The table below lists the maximum gap near the Fermi level and maximum shift of a host atom of 12 point defects in crystals that contain gallium, all calculated with PBEsol in GPAW 26.7.0.

```
crystal     crystal structure                                                       defect  max. gap near the Fermi level (eV)  max. shift of a host atom (Å)
AlGa3Sb3As                R3m                          Sb-on-As antisite, cell of 32 atoms                                 0.2                           0.13
Ga2TeS2                I4_1md                           Te-on-S antisite, cell of 30 atoms                                 1.6                           0.13
GaAlAs2                    Cm                            Ga interstitial, cell of 37 atoms                                 0.4                           0.15
GaAs              zinc blende                            Ga interstitial, cell of 55 atoms                                 0.3                           0.16
AlGa2As3                   Cm                   Al vacancy (site 1 of 2), cell of 23 atoms                                 0.5                           0.28
NaGaSe2                I4/mcm                                 Se vacancy, cell of 31 atoms                                 1.2                           0.30
Al4GaAs5                 Imm2         As vacancy (next to 2 Al and 2 Ga), cell of 29 atoms                                 0.6                           0.34
Al5Ga2As7                  C2                                 Ga vacancy, cell of 27 atoms                                 1.1                           0.35
Ga2TeSe                     –  Ga vacancy (next to 1 Ga and 3 Te), sheet, cell of 35 atoms                                 0.2                           0.47
GaInAs2                   R3m         As vacancy (next to 1 Ga and 3 In), cell of 27 atoms                                 0.4                           0.52
Al5GaAs6                 Pmm2                             H interstitial, cell of 25 atoms                                 1.3                           0.52
AlGaSbAs                  R3m                            Al interstitial, cell of 29 atoms                                 0.5                           2.44
```

Across these entries, the maximum shift of a host atom does not follow the maximum gap near the Fermi level in any recognizable way.